Electron affinity, band gap and ionisation energy for a set of films with (001) faces

Listed here are 12 films with (001) faces together with their electron affinity, band gap and ionisation energy. The calculations used PW91 as implemented in GPAW 26.7.0. Before these calculations, all structures had been relaxed with PBEsol.

```
crystal         crystal structure                    film  electron affinity (eV)  band gap (eV)  ionisation energy (eV)
TeO2(001)                       –  9 Å, Te at the surface                    2.88           2.44                   5.317
Li2HIO(001)                  Pnma                   6.5 Å                    2.07           3.95                   6.023
ZnP2(001)                P4_12_12                  13.8 Å                    3.57           1.47                   5.043
ZrTiO4(001)                  P2/c                  12.7 Å                    3.86           2.27                   6.132
MnO2(001)                  rutile                   5.7 Å                    5.56           0.17                   5.724
PbSe(001)               rock salt                   9.2 Å                    3.72           0.69                   4.413
Te3Se2O10(001)                  –  9 Å, Se at the surface                    3.79           2.38                   6.169
Si(001)                   diamond        10.9 Å, H-capped                    3.87           1.20                   5.066
PbTe(001)               rock salt                  16.1 Å                    3.55           0.86                   4.414
SnO2(001)                  rutile                   4.8 Å                    5.73           0.55                   6.280
SiO2(001)                P4_32_12                   4.6 Å                    4.45           1.83                   6.283
MnWO4(001)                   P2/c                  10.0 Å                    4.44           0.84                   5.274
```

The electron affinity is largest for SnO2(001) and smallest for Li2HIO(001), at 5.73 eV and 2.07 eV respectively. Crystals with a larger band gap mostly have a smaller electron affinity.

SiO2(001) and PbSe(001) go against this: SiO2(001) has the larger band gap of the two (1.83 eV against 0.69 eV), yet its electron affinity is larger, 4.45 eV against 3.72 eV. The tendency also fails for ZrTiO4(001) and PbTe(001). Although ZrTiO4(001) has the larger band gap of the two (2.27 eV versus 0.86 eV), its electron affinity is larger: 3.86 eV against 3.55 eV.